# Computed values for crystals that contain gold: minimum optical phonon frequency, maximum zone-centre phonon frequency without LO shift and volume per atom

For 13 crystals that contain gold, the minimum optical phonon frequency, maximum zone-centre phonon frequency without LO shift and volume per atom were calculated with LDA, using SIESTA, and are collected in the table below.

```
crystal             min. optical phonon at Γ (cm⁻¹)  max. phonon at Γ, no LO shift (cm⁻¹)  volume per atom (Å³)
AuPd3 (Cu3Au type)                              138                                   228                  14.6
LiGa2Au (Heusler)                               125                                   303                  15.3
Au3Pt (Cu3Au type)                              100                                   177                  16.2
InAuO2 (R-3m)                                    93                                   645                  14.3
AgAu2 (Immm)                                     75                                   159                  16.6
AuIrS2 (R-3m)                                    73                                   473                  18.4
Au3Sn (Cu3Au type)                               65                                   153                  18.2
AuIrSe2 (R-3m)                                   56                                   284                  21.7
BaAu5 (P6/mmm)                                   53                                   188                  21.2
AuIrTe2 (R-3m)                                   49                                   231                  26.8
AlAuS2 (I-42d)                                  −31                                   458                  20.2
LiAu2N (P4/mmm)                                 −39                                   741                  16.8
NaAuSe (P4/nmm)                                 −50                                   220                  21.9
```

On the whole, the volume per atom and the minimum optical phonon frequency move in opposite directions: where the volume per atom is larger, the minimum optical phonon frequency is mostly lower. The trend does not hold for AuIrSe2 and LiAu2N. Although AuIrSe2 has the larger volume per atom, 21.7 Å³ compared with 16.8 Å³, its minimum optical phonon frequency of 56 cm⁻¹ is higher than that of LiAu2N, −39 cm⁻¹.

The tendency is broken once more by LiGa2Au and InAuO2. For LiGa2Au we find a volume per atom of 15.3 Å³, and for InAuO2 one of 14.3 Å³, so LiGa2Au has the larger volume per atom. Its minimum optical phonon frequency, however, is 125 cm⁻¹ and therefore higher than the 93 cm⁻¹ found for InAuO2. If we take only the 3 crystals that contain iridium, the mean volume per atom is 22.3 Å³. The crystals outside this group give a mean of 17.5 Å³. The volume per atom grows steadily down the group, as the series AuIrS2 18.4 Å³, AuIrSe2 21.7 Å³, AuIrTe2 26.8 Å³ shows. Negative entries in the phonon table are the way imaginary frequencies are written. Where one appears, the structure is not stable as given.